## Crystals that contain lutetium: mean nearest-neighbour distance and Debye temperature

This table holds calculated mean nearest-neighbour distance and Debye temperature for 7 crystals that contain lutetium. The method was PBEsol, and the program was the unnamed code.

```
crystal	mean nearest-neighbour distance (Å)	elastic Debye temperature (K)
KLuTe2 (R-3m)	3.127	187.3
LiLuRhSb (F-43m)	2.807	313.2
Lu4SeS3 (Pm-3m)	2.686	266.6
LuIn3C3 (P6_3/mmc)	2.289	407.7
Lu3NbO7 (Cmcm)	2.057	453.4
LuWO4 (Cmmm)	1.988	409.2
Lu2ScAlO6 (C2/m)	1.972	455.8
```

Debye temperature ranges from 187.3 K for KLuTe2 to 455.8 K for Lu2ScAlO6. As a rule, though not in every case, the crystals with a higher Debye temperature have a smaller mean nearest-neighbour distance. An exception is LiLuRhSb. Its Debye temperature, 313.2 K, is higher than that of Lu4SeS3, 266.6 K, but its mean nearest-neighbour distance, 2.807 Å, is larger than the 2.686 Å of Lu4SeS3. Mean Debye temperature: 439.5 K for the 3 crystals that contain oxygen, 293.7 K for the others.